Calculated gap between filled and empty levels and maximum atomic spin moment of point defects in crystals that contain selenium

The table below gives the gap between filled and empty levels and maximum atomic spin moment of 7 point defects in crystals that contain selenium, which I calculated with PBEsol in Quantum ESPRESSO 7.5. Structural relaxation was done separately, with PBE, before these runs.

```
crystal  crystal structure                                                             defect  gap between filled and empty levels (eV)  max. spin moment of an atom (μB)
FeTeSe              Pmn2_1                                                             25% Mn                                     0.000                             1.484
Sc2SeC                 R3m                         Sc vacancy (7-fold site), cell of 27 atoms                                     0.047                             1.043
Li4SeS                R-3m                                          N-doped, cell of 24 atoms                                     0.000                             0.513
GeSeS                   Cc                                                             25% Ga                                     0.000                             0.222
GeAsSe                   –                         Ge-on-As antisite, sheet, cell of 24 atoms                                     0.341                             0.198
GeSe2                 Fdd2                                                           16.7% Sb                                     0.176                             0.159
Ge2Se3S                 C2  Br-doped, +2% biaxial strain in the (100) plane, cell of 36 atoms                                     0.082                             0.079
```

Mean gap between filled and empty levels: 0.150 eV for the 4 crystals that contain germanium, 0.016 eV for the rest. Where the maximum atomic spin moment is larger, the gap between filled and empty levels tends to be smaller. The Sc vacancy in Sc2SeC and GeSeS with 25% Ga go against this: the Sc vacancy in Sc2SeC has the larger maximum atomic spin moment of the two (1.043 μB against 0.222 μB), yet its gap between filled and empty levels is larger (0.047 eV against 0.000 eV).